# Calculated basal-plane product of resistivity and mean free path and c-axis Drude plasma energy for crystals of two elements

The table below lists the basal-plane product of resistivity and mean free path and c-axis Drude plasma energy of 8 crystals of two elements, all calculated with LAK in VASP 6.6.1.

```
crystal  structure  basal-plane product of resistivity and mean free path (×10⁻¹⁶ Ω m²)  c-axis Drude plasma energy (eV)
IrRu       WC type                                                                  5.2                             7.94
MoC        WC type                                                                 17.3                             3.53
WC         WC type                                                                 40.7                             2.90
TiH2        I4/mmm                                                                 17.4                             3.28
LiAs        P4/mmm                                                                  6.9                             4.00
TiAl        P4/mmm                                                                  8.9                             4.60
PtRu       WC type                                                                  5.7                             6.16
LiBi        P4/mmm                                                                  8.8                             5.65
```

The c-axis Drude plasma energy ranges from 2.90 eV for WC up to 7.94 eV for IrRu. The c-axis Drude plasma energy and the basal-plane product of resistivity and mean free path tend to move in opposite directions here. Where the c-axis Drude plasma energy is higher, the basal-plane product of resistivity and mean free path is usually smaller. TiAl doesn't fit that tendency. Its c-axis Drude plasma energy is higher than that of LiAs (4.60 eV against 4.00 eV), yet its basal-plane product of resistivity and mean free path is larger (8.9 ×10⁻¹⁶ Ω m² against 6.9 ×10⁻¹⁶ Ω m²).